Results for films with (100) faces: band gap and electron affinity

For 10 films with (100) faces, the band gap and electron affinity were computed at the PBEsol level in CP2K and are listed here. Before these calculations, all structures had already been relaxed with PBE.

| crystal | crystal structure | film | band gap (eV) | electron affinity (eV) |
|---|---|---|---|---|
| Si4GeSn(100) | Imm2 | 4.0 Å, H-capped | 1.46 | 3.3 |
| AlGa2Sb2As(100) | Imm2 | 4.3 Å | 0.77 | 4.2 |
| TeSe(100) | C2 | 22.0 Å | 0.59 | 4.7 |
| SrBr2(100) | Pnma | 11.5 Å | 4.19 | 2.9 |
| TiBrCl(100) | P4/nmm | 6.9 Å | 0.51 | 3.7 |
| LaCuSeO(100) | P4/nmm | 8.1 Å | 1.42 | 2.3 |
| MgNiF4(100) | Cmmm | 13.2 Å | 0.61 | 6.8 |
| BaSrZrHfO6(100) | I-4 | 8.8 Å | 3.55 | 2.2 |
| MgCu2O3(100) | Pmmn | 8.1 Å | 0.15 | 4.5 |
| SiO2(100) | I4_1/amd | 7.1 Å | 4.40 | 3.1 |

- MgNiF4(100) came out with the largest electron affinity, 6.8 eV, while BaSrZrHfO6(100) had the smallest electron affinity, 2.2 eV.
- As a tendency, a larger band gap went with a smaller electron affinity in this table.
- MgNiF4(100) and TiBrCl(100) went against the tendency. The band gap was larger for MgNiF4(100) (0.61 eV) than for TiBrCl(100) (0.51 eV), while the electron affinity of MgNiF4(100) (6.8 eV) was larger than that of TiBrCl(100) (3.7 eV).
- Another case that did not fit was SiO2(100) compared with LaCuSeO(100). With 4.40 eV, SiO2(100) had the larger band gap of the two (LaCuSeO(100): 1.42 eV). Its electron affinity, however, was larger, with 3.1 eV for SiO2(100) and 2.3 eV for LaCuSeO(100).